### Substitution energy, distance to the site's neighbours and change in volume per atom in point defects in crystals that contain palladium

The table below lists the substitution energy, distance to the site's neighbours and change in volume per atom of 14 point defects in crystals that contain palladium, all of which I calculated with PET-OMat-S in UPET.

\begin{tabular}{lrrrrr}
\hline
crystal & crystal structure & defect & substitution energy (eV) & mean distance to neighbours (Å) & change in volume (\%) \\
\hline
PdS & P4\_2/m & As-doped, cell of 32 atoms & 0.883 & 2.43 & 0.84 \\
Mg2Pd3Si & R-3m & Ge-doped, cell of 24 atoms & 0.382 & 2.52 & 1.06 \\
BaPd2As2 & I4/mmm & Pt-doped, cell of 25 atoms & 0.136 & 2.56 & 0.47 \\
Ni5Pd & C2/m & Ag-doped, cell of 36 atoms & 0.707 & 2.63 & 1.60 \\
Co2PdPtSi2 & P-4m2 & Au-doped, cell of 24 atoms & 0.921 & 2.67 & 0.76 \\
MnPd & CsCl type & Cu-doped, cell of 32 atoms & -0.118 & 2.70 & -0.85 \\
Pd & fcc & Co-doped, cell of 27 atoms & 0.039 & 2.75 & -0.92 \\
FePd3 & Cu3Au type & Ru-doped, cell of 32 atoms & 1.270 & 2.76 & 0.37 \\
MgAuPd6 & P4/mmm & Ni-doped, cell of 32 atoms & 0.422 & 2.79 & -0.72 \\
LiAl2AgPd4 & R-3m & Ni-doped, cell of 32 atoms & -0.169 & 2.81 & -1.67 \\
TaPd3 & I4/mmm & Au-doped, cell of 36 atoms & 0.527 & 2.83 & 0.35 \\
InPd3 & I4/mmm & Pt-doped, cell of 32 atoms & 0.164 & 2.86 & 0.06 \\
PdSe2 & Pa-3 & Sn-doped, cell of 24 atoms & 0.612 & 2.91 & 4.69 \\
SrPd5 & P6/mmm & Zr-doped, cell of 36 atoms & 0.210 & 3.29 & -1.23 \\
\hline
\end{tabular}

The substitution energy ranges from -0.169 eV for Ni-doped LiAl2AgPd4 to 1.270 eV for Ru-doped FePd3. I see a general tendency for the substitution energy to be higher in crystals whose change in volume per atom is larger. The substitution energy of Ge-doped Mg2Pd3Si is lower than that of Ru-doped FePd3 (0.382 eV against 1.270 eV), even though Ge-doped Mg2Pd3Si has the larger change in volume per atom (1.06 % against 0.37 %). Pt-doped BaPd2As2 and Ni-doped MgAuPd6 depart from the tendency as well. Although Pt-doped BaPd2As2 has the larger change in volume per atom of the two (0.47 % versus -0.72 %), its substitution energy (0.136 eV) is lower than that of Ni-doped MgAuPd6 (0.422 eV).

The defects are neutral, and their energies are for atoms exchanged with the pure elements.